## Films with (110) faces: ionisation energy, electron affinity and band gap

The table below lists ionisation energy, electron affinity and band gap for 6 films with (110) faces. All values were calculated with PBE in Quantum ESPRESSO. The geometries come from an earlier relaxation with PBEsol. That is not the method behind the values here.

```
crystal            crystal structure                    film  ionisation energy (eV)  electron affinity (eV)  band gap (eV)
Zr3Sn3Te2S10(110)                  –  8 Å, Te at the surface                    5.58                   5.272          0.312
GaAs(110)                zinc blende                   6.0 Å                    4.97                   4.751          0.220
CdO(110)                 zinc blende                   5.4 Å                    5.49                   4.715          0.775
SiGe(110)                zinc blende         5.9 Å, H-capped                    4.72                   3.180          1.536
Sn2IF3(110)                     Cmcm                  12.2 Å                    5.31                   2.610          2.705
BaO(110)                   rock salt                   9.8 Å                    2.62                   1.276          1.343
```

The ionisation energy of Zr3Sn3Te2S10(110) is the highest here, 5.58 eV. The ionisation energy of BaO(110) is the lowest, 2.62 eV. Crystals with a larger electron affinity mostly have a higher ionisation energy as well. It is a tendency, not a strict rule. Against this, GaAs(110) has a larger electron affinity than CdO(110) (4.751 eV against 4.715 eV). Its ionisation energy, 4.97 eV, is lower than that of CdO(110), 5.49 eV.